The table below lists the surface energy and mean nearest-neighbour distance of 16 films that contain nickel, all calculated with MACE-MPA-0 in MACE.

```
crystal         crystal structure    film  surface energy (J/m²)  mean nearest-neighbour distance (Å)
NiB(001)                     Cmcm  10.4 Å                   2.83                               1.9421
LaNiBP(100)                P4/nmm  10.1 Å                   1.01                               2.1755
BaY2NiO5(100)                Immm   5.6 Å                   1.31                               2.1810
Ni2SiGe(100)               Pmn2_1   5.0 Å                   1.59                               2.2952
NiPtSiGe(100)              Pmn2_1   7.0 Å                   1.34                               2.3576
VNi2(100)                    Immm   3.7 Å                   2.47                               2.3591
NiPtGe(100)                  Pmmn   4.2 Å                   1.21                               2.3703
NiAs(11-20)             NiAs type   7.3 Å                   0.94                               2.3706
Ni2SbAs(11-20)              P-6m2  11.3 Å                   0.86                               2.4467
Fe3Ni2Pt(100)                Cmmm   3.6 Å                   2.03                               2.4468
AlNi(110)               CsCl type   6.1 Å                   1.54                               2.4585
CeGaNi2As(100)               I4mm   8.1 Å                   1.15                               2.4680
NiPd(11-20)                  R-3m   5.4 Å                   1.67                               2.4919
NiPtRu2(110)                 P4mm   9.5 Å                   2.43                               2.5626
CoNiPt2(110)                 Pmmm   4.3 Å                   1.73                               2.5696
In2Ni3Bi2(001)               C2/m   5.2 Å                   0.30                               2.6378
```

We looked for a connection between surface energy and mean nearest-neighbour distance in these data but found none that is clear. The surface energy is highest for NiB(001) (2.83 J/m²) and lowest for In2Ni3Bi2(001) (0.30 J/m²).